# Crystals that contain aluminium: calculated estimated Vickers hardness, Poisson's ratio and bulk modulus

Below are 9 crystals that contain aluminium with their estimated Vickers hardness, Poisson's ratio and bulk modulus, as calculated using VASP with PBEsol.

```
crystal,estimated Vickers hardness (GPa),Poisson's ratio,bulk modulus (GPa)
AlIn2Sb2P (P3m1),3.48,0.303,50.76
AlInSbAs (Pmm2),4.13,0.286,54.42
Al3InSb2As2 (Pmm2),4.55,0.279,58.25
AlIn4As2P3 (R3m),4.76,0.291,64.95
Al3GaInAs5 (Cm),5.59,0.270,67.95
Al4InAs2P3 (Imm2),6.00,0.280,76.91
GaAlP2 (P-4m2),7.43,0.260,85.75
Al3As2N (I-4m2),7.02,0.290,94.98
InAlN2 (P-4m2),11.90,0.296,166.39
```

Where estimated Vickers hardness is higher, bulk modulus is usually higher too. Compare GaAlP2 with Al3As2N. The estimated Vickers hardness of GaAlP2 is higher (7.43 GPa against 7.02 GPa), yet its bulk modulus (85.75 GPa) is lower than that of Al3As2N (94.98 GPa). Averaged over the 3 crystals that contain antimony, the bulk modulus is 54.48 GPa, against 92.82 GPa for the rest.